These 10 crystals of four elements are listed with their band gaps on the k-point mesh, which we calculated with r2SCAN in VASP 6.6.1. The atoms sit where a prior PBE+U relaxation put them. Zero stands for any gap under 0.1 eV. Unlike the other columns, the mean atomic mass is fixed by the formula rather than calculated.

```
crystal               gap on the k-point mesh (eV)  mean atomic mass (u)
NaMnNO4 (Pnma)                                 2.5                    22
Mg2Fe2SiO7 (P-42_1m)                           2.3                    25
K2Cr2Ga2O7 (P-3m1)                             1.5                    33
Ba4Co6SeO16 (Fmm2)                             0.5                    46
Li2TaMn3O8 (R-3m)                              0.2                    35
Ba4NbV6O16 (I-43m)                             0.0                    45
La4CoCuO8 (Cmmm)                               0.0                    58
BaTi2FeF11 (I4/m)                              0.0                    33
Ba2Ni3AgO6 (Fmmm)                              0.0                    55
BaErNi2O5 (P4/mmm)                             0.0                    56
```

The 5 crystals that contain barium have a mean band gap on the k-point mesh of 0.1 eV. For the others it is 1.3 eV. On the whole, the crystals with a larger band gap on the k-point mesh are the ones with a lower mean atomic mass. Compare Ba4Co6SeO16 and BaTi2FeF11. The band gap on the k-point mesh of Ba4Co6SeO16 is larger (0.5 eV against 0.0 eV), but its mean atomic mass is higher (46 u against 33 u).